# Basal-plane Drude plasma energy, mean nearest-neighbour distance and minimum optical phonon frequency for crystals that contain nickel

The table lists 8 crystals that contain nickel. For each, it gives the basal-plane Drude plasma energy, mean nearest-neighbour distance and minimum optical phonon frequency. The values were calculated with r2SCAN in the unnamed plane-wave code.

| crystal | structure | basal-plane Drude plasma energy (eV) | mean nearest-neighbour distance (Å) | min. optical phonon at Γ (cm⁻¹) |
|---|---|---|---|---|
| NiRu | P4/mmm | 7.8 | 2.569 | 184 |
| Ni4Mo | I4/m | 2.9 | 2.507 | 204 |
| NiCuRu2 | P3m1 | 5.8 | 2.522 | 101 |
| NiRuSi4 | P4/mmm | 5.5 | 2.352 | 134 |
| NiCu2 | I4/mmm | 6.6 | 2.484 | 163 |
| NiCuRu | P3m1 | 6.6 | 2.507 | 111 |
| NiRhRu2 | P3m1 | 6.8 | 2.561 | 116 |
| NiAgIr2 | P4/mmm | 7.2 | 2.661 | 102 |

A larger mean nearest-neighbour distance generally went with a higher basal-plane Drude plasma energy. This was a tendency, not a strict rule. Compare Ni4Mo with NiCu2. The mean nearest-neighbour distance of Ni4Mo was 2.507 Å, that of NiCu2 was 2.484 Å. The basal-plane Drude plasma energy came to 2.9 eV and 6.6 eV. So the basal-plane Drude plasma energy of Ni4Mo was lower, against the tendency. The basal-plane Drude plasma energy ranged from 2.9 eV for Ni4Mo to 7.8 eV for NiRu.